# Comparison of mean nearest-neighbour distance and formation energy across crystals that contain antimony

The table below lists the mean nearest-neighbour distance and formation energy of 11 crystals that contain antimony, all calculated with PET-OMAD-S in UPET 0.3.1.

| crystal | mean nearest-neighbour distance (Å) | formation energy (eV/atom) |
|---|---|---|
| PdPtSnSb (P3m1) | 2.73 | -0.511 |
| Al3Ga3Sb2As4 (Pm) | 2.49 | -0.256 |
| Ba4BiSb (I4mm) | 3.55 | -0.826 |
| Pt6BiSb (I4mm) | 2.78 | -0.113 |
| Sr3Zn6Sb3As2P (P31m) | 2.66 | -0.546 |
| B2SbP (P3m1) | 2.03 | 0.115 |
| Li3Sb (P6_3/mmc) | 2.68 | -0.648 |
| InB2Sb3 (P3m1) | 2.39 | 0.384 |
| In6SbAs5 (Cm) | 2.65 | -0.170 |
| Al2In2Sb3As (Fmm2) | 2.60 | -0.135 |
| Ga3B3Sb4As2 (Cm) | 2.28 | 0.147 |

The formation energy is highest for InB2Sb3 and lowest for Ba4BiSb, at 0.384 eV/atom and -0.826 eV/atom respectively. On the whole, crystals with a higher formation energy have a smaller mean nearest-neighbour distance, though the trend is not strict. Comparing Pt6BiSb and Al3Ga3Sb2As4 shows an exception. The formation energy is higher for Pt6BiSb (-0.113 eV/atom) than for Al3Ga3Sb2As4 (-0.256 eV/atom). The mean nearest-neighbour distance, however, is larger for Pt6BiSb (2.78 Å) than for Al3Ga3Sb2As4 (2.49 Å). InB2Sb3 and B2SbP go against the tendency as well. With 0.384 eV/atom, InB2Sb3 has the higher formation energy (the figure for B2SbP is 0.115 eV/atom), but at 2.39 Å its mean nearest-neighbour distance is larger than that of B2SbP, 2.03 Å. The mean formation energy is 0.215 eV/atom for the 3 crystals that contain boron and -0.401 eV/atom for all the others.